Crystals of space group P-6m2, with computed densities of states near the Fermi level

The table below lists the densities of states near the Fermi level of 14 crystals of space group P-6m2, as calculated with PBE in SIESTA 5.4.2. All structures used here had been relaxed beforehand, with PBEsol. The mean atomic mass is included for reference. It is fixed by the formula and does not come from the calculations.

```
crystal    DOS within 0.2 eV of the Fermi level (states/eV per atom)  mean atomic mass (u)
Au2SnBi                                                         0.41                   180
Pt4SiGe                                                         0.46                   147
In2Ag3Au                                                        0.23                   125
TaCo6W                                                          0.95                    90
Pd4SiGe                                                         0.46                    88
NbCo6W                                                          0.96                    79
Ti4HgPbC2                                                       0.40                    78
ZrWN2                                                           0.39                    76
TiTa2CN2                                                        0.48                    75
TaNb4N5                                                         0.10                    62
Ni4SiGe                                                         0.57                    56
Nb5CN4                                                          0.29                    53
Li2NbAuO4                                                       0.22                    46
VCrMo2N4                                                        0.46                    44
```

When the density of states near the Fermi level is compared with the mean atomic mass, no consistent pattern is found for these crystals. The highest density of states near the Fermi level in the table is found for NbCo6W, at 0.96 states/eV per atom, and the lowest density of states near the Fermi level for TaNb4N5, at 0.10 states/eV per atom.